Computed maximum shift of a host atom and maximum gap near the Fermi level of point defects in crystals that contain zinc

The table lists maximum shift of a host atom and maximum gap near the Fermi level for 15 point defects in crystals that contain zinc, calculated at the r2SCAN level with VASP.

```
crystal      crystal structure                                                      defect  max. shift of a host atom (Å)  max. gap near the Fermi level (eV)
Mg2ZnCd2Te5                 Cm  Te vacancy (next to 1 Cd, 2 Mg and 1 Zn), cell of 29 atoms                          1.242                               2.027
Zn3Te2Se                  P3m1                           Se interstitial, cell of 25 atoms                          1.362                               1.380
ZnCdHgTe3                 P3m1                                Cd vacancy, cell of 23 atoms                          0.320                               0.738
MgZn2O3                     Cm                  Mg vacancy (site 1 of 2), cell of 35 atoms                          0.234                               1.996
Mg4ZnCdO6                   Cm                           Cd interstitial, cell of 37 atoms                          2.091                               1.294
Mg3Zn5O8                    Pm                   O vacancy (site 4 of 8), cell of 31 atoms                          0.254                               2.042
Zn2TeSe                    R3m                                Se vacancy, cell of 27 atoms                          0.854                               1.530
ZnHgS2                     R3m                            O interstitial, cell of 29 atoms                          0.587                               0.864
Mg4ZnO5                   C2/m         O vacancy (next to 5 Mg and 1 Zn), cell of 29 atoms                          0.458                               3.410
MgZn3O4                  Pm-3m                  O vacancy (next to 6 Zn), cell of 31 atoms                          0.078                               2.008
MgZn4CdO6                 P3m1                   O vacancy (site 3 of 6), cell of 35 atoms                          0.331                               0.942
ZnAlGaO4                  Imma                                Al vacancy, cell of 27 atoms                          0.253                               2.696
MgZnCd2O4                   Pm           Zn-on-Cd antisite (site 2 of 2), cell of 32 atoms                          0.234                               1.043
ZnO                  rock salt                           Li interstitial, cell of 33 atoms                          0.311                               1.498
Zn4TeSe3                 P-43m                         Te-on-Se antisite, cell of 32 atoms                          0.136                               1.593
```

The maximum gap near the Fermi level appears unrelated to the maximum shift of a host atom within this set. A mean maximum gap near the Fermi level of 1.209 eV holds for the 5 crystals that contain cadmium, compared with 1.902 eV for the others.